## The Poisson's ratio, Young's modulus, mean nearest-neighbour distance and bulk modulus of crystals that contain antimony

The table below lists the Poisson's ratio, Young's modulus, mean nearest-neighbour distance and bulk modulus of 15 crystals that contain antimony. All values were calculated with PET-OMat-S using UPET 0.3.1.

```
crystal             Poisson's ratio  Young's modulus (GPa)  mean nearest-neighbour distance (Å)  bulk modulus (GPa)
InPd2Sb (Pmn2_1)             0.3781                  66.45                                 2.72                90.8
NiCuSbAs (P3m1)              0.3678                  78.72                                 2.49                99.2
Cu12Sn3Sb (Pmm2)             0.3476                  91.40                                 2.62                99.9
In4Sb3As (P-43m)             0.2845                  48.33                                 2.78                37.2
Ga2In2Sb3As (Pmm2)           0.2705                  57.43                                 2.69                41.7
AlGaInSb3 (Imm2)             0.2689                  58.51                                 2.73                42.2
AlGa2InSb4 (P-4m2)           0.2585                  60.62                                 2.72                41.8
Al4Sb2AsP (Fmm2)             0.2566                  86.98                                 2.49                59.6
Ga3InSbAs3 (Pmm2)            0.2559                  75.07                                 2.55                51.3
Al2SbAs (C222)               0.2542                  84.68                                 2.54                57.4
Ga3InSb3As (Amm2)            0.2541                  65.56                                 2.62                44.4
Al3Ga3Sb4As2 (Cm)            0.2495                  75.83                                 2.56                50.5
Al3GaSbAs3 (Amm2)            0.2485                  88.05                                 2.51                58.4
AlGa3SbAs3 (Pm)              0.2368                  87.20                                 2.51                55.2
Li6Sb2Se5S (P1)              0.1952                  40.62                                 2.55                22.2
```

The highest Young's modulus in the table is found for Cu12Sn3Sb (91.40 GPa), and the lowest Young's modulus for Li6Sb2Se5S (40.62 GPa). In general, a higher bulk modulus is accompanied by a higher Young's modulus, although the relation is not strict. An exception is provided by InPd2Sb and AlGa3SbAs3. The bulk modulus is higher for InPd2Sb, at 90.8 GPa compared with 55.2 GPa, yet the Young's modulus of InPd2Sb is lower, at 66.45 GPa compared with 87.20 GPa. Of the crystals listed, 7 contain indium. Their mean Young's modulus is 61.71 GPa, against 79.19 GPa for the others.